### Crystals of two elements, with calculated band gaps

Listed here are 8 crystals of two elements together with their band gaps. The values were computed with mBJ in VASP 6.6.1. Before these calculations, the structures were relaxed with PBEsol, which is not the method used here. The column for mean atomic mass is obtained from the formula of each crystal and not from the calculations.

```json
[
  {"crystal": "RuSe2 (Pnnm)", "mean atomic mass (u)": 86.3, "band gap (eV)": 0.94},
  {"crystal": "Hf3N4 (Fd-3m)", "mean atomic mass (u)": 84.5, "band gap (eV)": 2.01},
  {"crystal": "GeC (wurtzite)", "mean atomic mass (u)": 42.3, "band gap (eV)": 3.18},
  {"crystal": "Cs2S (Pnma)", "mean atomic mass (u)": 99.3, "band gap (eV)": 3.80},
  {"crystal": "ZrO2 (fluorite)", "mean atomic mass (u)": 41.1, "band gap (eV)": 4.52},
  {"crystal": "GeO2 (P3_121)", "mean atomic mass (u)": 34.9, "band gap (eV)": 5.92},
  {"crystal": "HfO2 (Pca2_1)", "mean atomic mass (u)": 70.2, "band gap (eV)": 6.11},
  {"crystal": "Al2O3 (R-3c)", "mean atomic mass (u)": 20.4, "band gap (eV)": 7.85}
]
```

The data indicate that a smaller band gap is usually found alongside a higher mean atomic mass. Cs2S and Hf3N4 do not follow the tendency. The mean atomic mass is 99.3 u for Cs2S and 84.5 u for Hf3N4, so higher for Cs2S, while the band gap of Cs2S (3.80 eV) is larger than that of Hf3N4 (2.01 eV). The 4 crystals that contain oxygen have a mean band gap of 6.10 eV. The others have a mean of 2.48 eV. Of all entries, Al2O3 has the largest band gap (7.85 eV) and RuSe2 the smallest (0.94 eV).